**Lattice parameter a, lattice parameter b and shear modulus for a set of crystals of space group Pc that contain tin**

This table holds calculated values of the lattice parameter a, lattice parameter b and shear modulus for 6 crystals of space group Pc that contain tin, obtained with PET-OMat-S in UPET.

| crystal | a (Å) | b (Å) | shear modulus (GPa) |
|---|---|---|---|
| La2ZnAg2Sn | 6.07 | 6.1234 | 18 |
| La2ZnCu2Sn | 6.36 | 6.5712 | 19 |
| HfSnS4 | 6.12 | 6.3432 | 36 |
| Zn2GeSnN4 | 5.40 | 6.6734 | 77 |
| Mg2SiSnN4 | 5.29 | 6.7776 | 77 |
| Zn2SiSnN4 | 5.31 | 5.6043 | 85 |

The lattice parameter b is largest for Mg2SiSnN4, at 6.7776 Å, and smallest for Zn2SiSnN4, at 5.6043 Å. In this table, the lattice parameter b does not follow the lattice parameter a in any clear way.